**Crystals that contain aluminium: mean nearest-neighbour distance and electronic permittivity from calculation**

Quantum ESPRESSO 7.5 calculations at the LDA level supplied the mean nearest-neighbour distance and electronic permittivity of the 8 crystals that contain aluminium collected here.

| crystal | structure | mean nearest-neighbour distance (Å) | electronic relative permittivity |
|---|---|---|---|
| Al2AsP | P-4m2 | 2.3823 | 8.936 |
| InAlN2 | R-3m | 2.1192 | 7.097 |
| Al3InN4 | Pm-3m | 2.1091 | 5.997 |
| AlN | rock salt | 2.0018 | 4.954 |
| LiAlO2 | R-3m | 1.9421 | 3.102 |
| GaAlN2 | P3m1 | 1.8953 | 5.030 |
| GaAlN2 | P-6m2 | 1.8917 | 5.391 |
| AlB2N3 | P6_3mc | 1.5879 | 4.842 |

No other crystal in the table reaches the electronic permittivity of Al2AsP, 8.936, and none falls below that of LiAlO2, 3.102. A larger mean nearest-neighbour distance generally goes with a higher electronic permittivity here, although individual crystals may not follow it. AlN and GaAlN2 (P-6m2) do not fit the pattern. The mean nearest-neighbour distance of AlN, 2.0018 Å, is larger than that of GaAlN2 (P-6m2), 1.8917 Å, but its electronic permittivity is lower: 4.954 versus 5.391.